Take 9 crystals that contain iron. Their formation energy, density and density of states near the Fermi level, as listed below, were obtained from LDA calculations in the unnamed code. The mean atomic mass needs no calculation of this kind. You can read it off the formula.

| crystal | formation energy (eV/atom) | mean atomic mass (u) | density (g/cm³) | DOS within 0.2 eV of the Fermi level (states/eV per atom) |
|---|---|---|---|---|
| FeCo5Pd2 (P3m1) | 0.095 | 70.4 | 10.3 | 1.0 |
| Fe3Co4 (R-3m) | 0.011 | 57.6 | 10.0 | 1.6 |
| Mn2FeNi (P4/mmm) | -0.022 | 56.1 | 9.4 | 1.3 |
| MnFe3 (P-6m2) | -0.154 | 55.6 | 9.6 | 1.1 |
| Al3Fe5 (Cmmm) | -0.341 | 45.0 | 6.9 | 0.9 |
| Fe3CoB2 (Fmm2) | -0.405 | 41.3 | 8.3 | 0.8 |
| FeCoNi2B4 (Pm) | -0.439 | 34.4 | 7.6 | 0.4 |
| FeSi (CsCl type) | -0.703 | 42.0 | 7.0 | 0.4 |
| LaFeAsSe (P4/nmm) | -1.005 | 87.2 | 7.5 | 0.6 |

Now compare the formation energy with the density of states near the Fermi level. Crystals whose formation energy is higher mostly have a higher density of states near the Fermi level too. This is a tendency, not a strict rule. FeCo5Pd2 and Mn2FeNi break the pattern. The formation energy of FeCo5Pd2 is higher: 0.095 eV/atom against -0.022 eV/atom. But its density of states near the Fermi level is lower: 1.0 states/eV per atom against 1.3 states/eV per atom.